Listed in the table are the estimated Vickers hardness, Debye temperature and mean nearest-neighbour distance of 19 crystals that contain gallium, computed with GFN1-xTB using the tblite 0.8.0 code.

```
crystal	estimated Vickers hardness (GPa)	elastic Debye temperature (K)	mean nearest-neighbour distance (Å)
AlGa4As3P2 (Cm)	4.9	321.3	2.431
Al3GaInP5 (R3m)	5.2	391.1	2.421
AlGa3InAsP4 (Cm)	5.3	347.4	2.418
Al2Ga2SbAs2P (P2)	4.0	287.2	2.432
Al4Ga4As5PN2 (Cm)	5.2	346.2	2.185
Al2Ga4SbAs3P2 (Cm)	4.4	300.1	2.435
AlGa3In2AsP5 (Cm)	5.0	329.9	2.429
GaAlAs2 (Pmn2_1)	4.4	298.0	2.436
Al5Ga2As6P (Cm)	4.6	323.4	2.413
GaAlAs2 (P3m1)	4.5	300.5	2.440
Al2GaAs3 (Cm)	4.3	304.0	2.428
AlGa2In3As3P3 (P31m)	3.9	267.9	2.452
Al2Ga2AsP3 (Fmm2)	5.3	378.7	2.403
Al5Ga3As4P4 (Cm)	3.5	304.1	2.423
GaIn2AsP2 (P3m1)	3.4	247.3	2.504
AlGa5As5N (Pm)	4.5	295.2	2.338
Ga4SbAs2P (Amm2)	4.4	277.2	2.484
Al8GaInP10 (Cm)	5.3	427.8	2.409
Al5GaAs5P (Pmm2)	4.5	332.4	2.403
```

- A higher estimated Vickers hardness and a higher Debye temperature tend to go together in these crystals, even if not every crystal fits the pattern.
- Not every pair follows this pattern. Compare AlGa5As5N and Al5Ga3As4P4: AlGa5As5N has the higher estimated Vickers hardness, 4.5 GPa to 3.5 GPa, and still its Debye temperature, 295.2 K, is lower than the 304.1 K of Al5Ga3As4P4.
- Comparing AlGa4As3P2 with Al5GaAs5P gives another counterexample. The estimated Vickers hardness of AlGa4As3P2, at 4.9 GPa, is higher than the 4.5 GPa of Al5GaAs5P, whereas its Debye temperature, at 321.3 K, is lower than the 332.4 K found for Al5GaAs5P.
- At one end of the range is Al8GaInP10, whose Debye temperature is highest in the table at 427.8 K, and at the other end is GaIn2AsP2, whose Debye temperature is lowest, at 247.3 K.